Change in volume per atom, substitution energy and density of states near the Fermi level across a set of selenium-doped crystals that contain arsenic

The table lists the change in volume per atom, substitution energy and density of states near the Fermi level of 8 selenium-doped crystals that contain arsenic, all calculated with PBE in VASP.

```
crystal     crystal structure                                                             defect  change in volume (%)  substitution energy (eV)  DOS within 0.4 eV of the Fermi level (states/eV per atom)
Li2Fe2AsP                P4mm                                         Se-doped, cell of 24 atoms                  1.14                     0.442                                                       0.54
Na2Re2AsP                P4mm  Se-doped, +3% biaxial strain in the (001) plane, cell of 24 atoms                  0.42                     0.692                                                       0.51
Ga3Sb2As                 P3m1                                         Se-doped, cell of 24 atoms                  1.69                    −0.005                                                       0.12
Ga2InSb2As               P3m1                                         Se-doped, cell of 24 atoms                 −0.63                    −0.737                                                       0.12
PdAs2                    Pa-3                                         Se-doped, cell of 24 atoms                  0.51                    −0.092                                                       0.29
In2SbAs                  P4mm                                         Se-doped, cell of 32 atoms                  1.82                    −0.306                                                       0.45
CuAgAs2Te2             Pmn2_1                                         Se-doped, cell of 24 atoms                 −1.48                    −0.229                                                       0.23
Ga3AsPN                  P3m1                                         Se-doped, cell of 24 atoms                  2.69                    −0.083                                                       0.08
```

Across this set, the change in volume per atom does not follow the substitution energy in any clear way. The largest change in volume per atom in the table belongs to Se-doped Ga3AsPN (2.69 %), the smallest to Se-doped CuAgAs2Te2 (−1.48 %). For the defects, which are neutral, the energies assume that atoms are exchanged with the pure elements.